Table of band gap, surface energy and electron affinity for films with (001) faces

The table below lists band gap, surface energy and electron affinity for 19 films with (001) faces. All values were calculated with LDA in VASP.

| crystal | crystal structure | film | band gap (eV) | surface energy (J/m²) | electron affinity (eV) |
|---|---|---|---|---|---|
| HfO2(001) | rutile | 4.8 Å | 2.5 | 2.673 | 2.510 |
| Mg4ZnO5(001) | Immm | 22.1 Å | 2.0 | 2.542 | 2.869 |
| SiO2(001) | P4_32_12 | 15.5 Å | 3.7 | 2.285 | 4.407 |
| AlGaInN3(001) | P2_1 | 4.9 Å | 1.3 | 2.283 | 4.771 |
| TaNO(001) | P2_1/c | 10.1 Å | 1.7 | 2.148 | 5.494 |
| MgSiO3(001) | Pnma | 7.1 Å | 3.5 | 1.787 | 3.510 |
| ZrHfO4(001) | P2_1/c | 8.0 Å | 3.3 | 1.739 | 3.347 |
| ZrSO(001) | P2_13 | 8.5 Å | 1.9 | 1.706 | 3.102 |
| TiO2(001) | P4_2/mnm | 8.8 Å | 2.4 | 1.522 | 4.228 |
| MgF2(001) | rutile | 7.5 Å | 6.0 | 1.292 | 2.005 |
| MgO(001) | rock salt | 4.2 Å | 3.5 | 1.167 | 2.090 |
| PdAs2(001) | Pa-3 | 6.0 Å | 0.1 | 1.013 | 4.982 |
| ZnSnO3(001) | C2/m | 11.6 Å | 1.7 | 0.864 | 6.351 |
| Ta2O5(001) | C2/m | 6.9 Å | 2.5 | 0.803 | 4.187 |
| LiF(001) | rock salt | 13.7 Å | 7.1 | 0.487 | 0.859 |
| MgSe(001) | rock salt | 5.4 Å | 2.4 | 0.420 | 3.358 |
| WPbO4(001) | I4_1/a | 5.8 Å | 2.5 | 0.388 | 3.773 |
| PbS(001) | rock salt | 17.5 Å | 0.8 | 0.314 | 3.779 |
| RbF(001) | rock salt | 16.4 Å | 5.2 | 0.232 | 0.882 |

The electron affinity ranges from 0.859 eV for LiF(001) to 6.351 eV for ZnSnO3(001). Crystals with a larger band gap mostly have a smaller electron affinity. It is a tendency, not a strict rule. Compare SiO2(001) with Mg4ZnO5(001). SiO2(001) has the larger band gap of the two, 3.7 eV against 2.0 eV. Its electron affinity is still larger, 4.407 eV against 2.869 eV. 3 crystals in the table contain fluorine. Their mean electron affinity is 1.249 eV, against 3.922 eV for the others.